The c-axis Drude plasma energy and density of states near the Fermi level of crystals of space group I4_1/amd

The following table gathers the c-axis Drude plasma energy and density of states near the Fermi level of 11 crystals of space group I4_1/amd. All values come from calculations with r2SCAN, carried out in the unnamed code.

| crystal | c-axis Drude plasma energy (eV) | DOS within 0.2 eV of the Fermi level (states/eV per atom) |
|---|---|---|
| AlPt | 4.7 | 0.183 |
| CaSi2 | 3.1 | 0.247 |
| TaB2 | 8.5 | 0.290 |
| AlAg | 7.6 | 0.340 |
| LaGe2 | 4.9 | 0.371 |
| MoB2 | 5.4 | 0.410 |
| TiAl | 3.1 | 0.481 |
| NbAl | 5.6 | 0.523 |
| Sc2O | 3.1 | 0.579 |
| LaGa2 | 3.8 | 0.604 |
| PtRh | 7.1 | 1.633 |

Comparing the density of states near the Fermi level with the c-axis Drude plasma energy, we find no clear pattern connecting the two for these crystals. The density of states near the Fermi level ranges from 0.183 states/eV per atom for AlPt up to 1.633 states/eV per atom for PtRh.